Crystals that contain cadmium: band gap and effective electron mass

I calculated the band gap and effective electron mass for 13 crystals that contain cadmium with GLLB-SC, using GPAW 26.7.0, and put the results in the table below. Structural relaxation was done separately, with PBE, before any of these values were calculated.

```
crystal	band gap (eV)	electron mass (mₑ)
Zn3CdSe2S2 (P3m1)	1.59	0.141
MgCd3S4 (P-43m)	3.08	0.219
MgCd2TeSe2 (P3m1)	1.57	0.129
Zn2Cd2SeS3 (P3m1)	2.15	0.157
ZnCd5Se6 (R3)	1.43	0.097
MgCdC2O6 (R-3)	6.15	0.873
Cd4Te2SeS (Pm)	0.94	0.091
ZnCdSeS (Pmm2)	1.86	0.136
ZnCd3Se4 (P3m1)	1.36	0.097
Cd2PbSe2S (Imm2)	2.74	0.420
ZnCdBi4S8 (I-4)	2.27	0.291
MgCd2HgSe4 (Pmm2)	1.30	0.111
ZnCdPb6Se8 (P2/m)	1.11	0.166
```

As a rule, a larger band gap goes along with a larger effective electron mass in this table, though it doesn't hold for every pair. MgCd2TeSe2 doesn't fit that tendency. Its band gap is larger than that of ZnCdPb6Se8 (1.57 eV against 1.11 eV), yet its effective electron mass is smaller (0.129 mₑ against 0.166 mₑ). Split the table by whether the crystals contain selenium: the 10 that do average 1.60 eV in band gap, the others 3.83 eV. The band gap ranges from 0.94 eV for Cd4Te2SeS up to 6.15 eV for MgCdC2O6.